Below are 13 crystals of space group P-43m with their density and volume per atom. The values were calculated with r2SCAN+D3(BJ), using GPAW 26.7.0.

| crystal | density (g/cm³) | volume per atom (Å³) |
|---|---|---|
| MgBe7C4 | 2.49 | 7.5 |
| SnCl4 | 2.92 | 29.7 |
| Al4PN3 | 3.00 | 12.5 |
| B4PN3 | 3.32 | 7.3 |
| GeBr4 | 3.64 | 35.9 |
| SnBr4 | 4.01 | 36.3 |
| Li4AlGa3C4 | 4.30 | 10.0 |
| SnI4 | 4.45 | 46.7 |
| CuAg3Cl4 | 4.52 | 24.3 |
| Ga3AlAs4 | 4.92 | 22.6 |
| Ag3AuCl4 | 5.21 | 26.4 |
| SiGe3C4 | 5.33 | 11.5 |
| In4PN3 | 6.27 | 17.6 |

I see no clear link between the density and the volume per atom here. The density is mean atomic mass over volume per atom. In u and Å³, the factor 1.6605 turns this into g/cm³.

With one element replaced by the next down its group, the density rises throughout: SnCl4 2.92 g/cm³, SnBr4 4.01 g/cm³, SnI4 4.45 g/cm³. SnI4 and CuAg3Cl4 show that a similar density need not mean a similar volume per atom: 4.45 g/cm³ and 4.52 g/cm³, but 46.7 Å³ and 24.3 Å³. The density ranges from 2.49 g/cm³ for MgBe7C4 to 6.27 g/cm³ for In4PN3.